## Crystals of space group Pm-3m: density and lattice parameter a

Calculated density and lattice parameter a of 6 crystals of space group Pm-3m (EAM, LAMMPS).

\begin{tabular}{lrr}
\hline
crystal & density (g/cm³) & a (Å) \\
\hline
Al8CoNi3 & 4.18 & 5.635 \\
Al8Co3Ni & 4.20 & 5.630 \\
CoNi3Cu8 & 7.30 & 5.531 \\
Fe14CoPd & 8.32 & 5.740 \\
CoMo15 & 10.05 & 6.278 \\
CoW15 & 18.62 & 6.310 \\
\hline
\end{tabular}

A higher density tends to go with a larger lattice parameter a, with some exceptions. The trend does not hold for CoNi3Cu8 and Al8CoNi3. CoNi3Cu8 has the higher density, 7.30 g/cm³ against 4.18 g/cm³, but its lattice parameter a is smaller, 5.531 Å against 5.635 Å.